### Calculated defect formation energy, outward shift of the neighbours, gap between filled and empty levels and maximum shift of a host atom of point defects in crystals that contain indium

We calculated the defect formation energy, outward shift of the neighbours, gap between filled and empty levels and maximum shift of a host atom of 8 point defects in crystals that contain indium with PBE. The calculations used VASP 6.6.1. The table gives the results.

```
crystal      crystal structure                                                      defect  defect formation energy (eV)  mean outward shift of neighbours (Å)  gap between filled and empty levels (eV)  max. shift of a host atom (Å)
GaIn4As2P3                  Cm            P-on-As antisite (site 2 of 2), cell of 30 atoms                           0.0                                 -0.07                                     0.095                          0.072
In2AsP                     R3m  As-on-In antisite (next to 1 As and 3 P), cell of 32 atoms                           1.7                                 -0.03                                     0.000                          0.079
GaInSb2                  P-4m2                         Ga-on-In antisite, cell of 32 atoms                          -0.1                                 -0.13                                     0.000                          0.128
In2SbAs                   P3m1                         Sb-on-As antisite, cell of 36 atoms                           0.2                                  0.13                                     0.000                          0.143
ScAl2InN4                 P2/m                         Al-on-In antisite, cell of 32 atoms                          -3.0                                 -0.14                                     1.893                          0.159
GaIn3O6                     R3           Ga-on-In antisite (site 2 of 3), cell of 40 atoms                          -0.4                                 -0.12                                     1.075                          0.162
Al3Ga2In3N8               P3m1           Ga-on-In antisite (site 1 of 3), cell of 48 atoms                          -1.6                                 -0.16                                     0.469                          0.182
Ga4InP5                   Imm2         P vacancy (next to 2 Ga and 2 In), cell of 29 atoms                           2.5                                 -0.22                                     0.000                          0.516
```

A trend links the two properties. When the defect formation energy is higher, the gap between filled and empty levels is usually smaller. The P-on-As antisite in GaIn4As2P3 and the Ga-on-In antisite in GaInSb2 go against this trend. The defect formation energy of the P-on-As antisite in GaIn4As2P3 is higher (0.0 eV against -0.1 eV). Yet its gap between filled and empty levels is larger: 0.095 eV against 0.000 eV. For the 3 crystals that contain phosphorus, the gap between filled and empty levels averages 0.032 eV. The remaining crystals average 0.687 eV. All defects are neutral. Their energies refer to atoms exchanged with the pure elements.